### Calculated maximum shift of a host atom, gap between filled and empty levels and outward shift of the neighbours of point defects in crystals that contain sulfur

Using SIESTA with WC, the maximum shift of a host atom, gap between filled and empty levels and outward shift of the neighbours were computed for 7 point defects in crystals that contain sulfur. The table below summarises the results.

```
crystal     crystal structure                                                      defect  max. shift of a host atom (Å)  gap between filled and empty levels (eV)  mean outward shift of neighbours (Å)
Zn2SeS                     Cm                   S vacancy (site 1 of 3), cell of 35 atoms                          0.661                                      1.96                                 -0.20
MgCd2S3                  P3m1                  S vacancy (next to 4 Cd), cell of 23 atoms                          0.729                                      1.46                                 -0.40
CdHgS2                   P3m1                   S vacancy (site 5 of 6), cell of 35 atoms                          1.092                                      0.64                                 -0.45
BiSb3Te3S3                  –  S vacancy (next to 2 Bi and 1 Sb), sheet, cell of 19 atoms                          0.212                                      0.58                                 -0.08
GeS                       R3m                                 S vacancy, cell of 31 atoms                          0.406                                      0.35                                 -0.14
Cd6Te3Se2S               P3m1           Se-on-Te antisite (site 3 of 3), cell of 36 atoms                          0.140                                      0.11                                 -0.14
Sn3TeSeS                 P3m1         Sn vacancy (next to 3 S and 3 Se), cell of 23 atoms                          0.234                                      0.00                                  0.12
```

On the whole, where the outward shift of the neighbours was larger, the gap between filled and empty levels was smaller. Compared with the S vacancy in CdHgS2, the S vacancy in Zn2SeS had a larger outward shift of the neighbours, -0.20 Å against -0.45 Å, and yet a larger gap between filled and empty levels, 1.96 eV against 0.64 eV, contrary to the tendency. Averaged over the 3 crystals that contain tellurium, the gap between filled and empty levels was 0.23 eV, and over the remaining ones 1.10 eV.